Computed values of the band gap and formation energy are given for 11 crystals of space group P-43m. We used PBE within CP2K 2026.2. The mean atomic mass follows from the composition. It is not an output of the calculations.

```
crystal	mean atomic mass (u)	band gap (eV)	formation energy (eV/atom)
GeSn4C3	73	0.00	0.8841
GaSb3N4	61	0.00	0.7999
Zr4GeC3	59	0.00	-0.1314
Zr3Ge4Sn	85	0.00	0.2943
V3Co4MoSi4	50	0.00	-0.4350
Mg4Cu3AuSn4	80	0.00	-0.1780
Ga4Sb3As	90	0.00	-0.2031
In4Sb3As	112	0.00	-0.1547
Al4Sb3As	69	0.70	-0.2481
Li4Zn4As3P	45	0.71	-0.5240
Al3BP4	27	1.04	-0.4458
```

Crystals with a larger band gap tend to have a lower formation energy. The trend is not strict. Compare Al4Sb3As with V3Co4MoSi4. The band gap is larger for Al4Sb3As (0.70 eV against 0.00 eV). The formation energy is higher for Al4Sb3As (-0.2481 eV/atom against -0.4350 eV/atom). The 3 crystals that contain germanium have a mean formation energy of 0.3490 eV/atom. The remaining crystals average -0.1736 eV/atom. The formation energy increases monotonically in Al4Sb3As -0.2481 eV/atom, Ga4Sb3As -0.2031 eV/atom, In4Sb3As -0.1547 eV/atom, where one element goes down its group. Among these crystals, the formation energy is highest for GeSn4C3 (0.8841 eV/atom). It is lowest for Li4Zn4As3P (-0.5240 eV/atom).